### Net spin moment per atom and density of states near the Fermi level of crystals that contain tin

This table lists the net spin moment per atom and density of states near the Fermi level of 9 crystals that contain tin. We calculate all values with PBEsol in SIESTA 5.4.2. A prior relaxation with PBE provides the crystal structures for these calculations.

| crystal | net moment per atom (μB) | DOS within 0.2 eV of the Fermi level (states/eV per atom) |
|---|---|---|
| NiSnBi2O6 (Cm) | 0.193 | 0.06 |
| In2CuSnO6 (P-6m2) | 0.104 | 0.20 |
| RuSnPb2O6 (P4/mmm) | 0.130 | 0.38 |
| CuSn3O4 (P4/mmm) | 0.000 | 0.50 |
| CdCu2SnO4 (P-3m1) | 0.000 | 0.61 |
| Mn3Fe3Sn2N2 (P-4m2) | 1.120 | 0.84 |
| Mn2FeSnC (P4/mmm) | 0.721 | 0.91 |
| Mn3Sn (P6_3/mmc) | 1.322 | 0.93 |
| Mn2CdFe4Sn (R-3m) | 1.841 | 1.21 |

Crystals with a larger net spin moment per atom mostly have a higher density of states near the Fermi level as well. NiSnBi2O6 and CdCu2SnO4 run against this tendency: NiSnBi2O6 has the larger net spin moment per atom (0.193 μB against 0.000 μB), yet its density of states near the Fermi level is lower (0.06 states/eV per atom against 0.61 states/eV per atom).